We calculated the band gaps of 10 crystals that contain zinc with HSE06@PBE in GPAW 26.7.0 and list the results below. Before these calculations, the geometries were relaxed with r2SCAN. Unlike the other columns, the mean atomic mass comes from the formula, not from the calculations.

| crystal | band gap (eV) | mean atomic mass (u) |
|---|---|---|
| Na2Zn2O3 (P4_32_12) | 3.018 | 32.1 |
| MgZn4O5 (P3m1) | 2.765 | 36.6 |
| ZnSe (wurtzite) | 2.338 | 72.2 |
| MgZn4CdTe6 (Cm) | 1.892 | 97.0 |
| ZnCd4SeS4 (Cm) | 1.834 | 72.2 |
| Zn4TeS3 (Cm) | 1.778 | 60.7 |
| ZnCd2Te2Se (Imm2) | 1.292 | 104.1 |
| Zn3Te2Se (C222) | 1.090 | 88.4 |
| Zn4CdTe4Se (R3m) | 1.078 | 96.3 |
| Zn5SnTe6 (P3m1) | 0.987 | 100.9 |

Ordered by mean atomic mass, the crystals fall roughly into the reverse order of band gap. The trend does not hold for MgZn4CdTe6 relative to Zn4TeS3. The mean atomic mass is higher for MgZn4CdTe6 (97.0 u) than for Zn4TeS3 (60.7 u), while the band gap is larger for MgZn4CdTe6 (1.892 eV) than for Zn4TeS3 (1.778 eV). The same irregularity appears for ZnCd2Te2Se relative to Zn4CdTe4Se: a higher mean atomic mass of 104.1 u, compared with 96.3 u, goes with a larger band gap of 1.292 eV, compared with 1.078 eV. Na2Zn2O3 has the largest band gap in the table, at 3.018 eV, and Zn5SnTe6 the smallest, at 0.987 eV.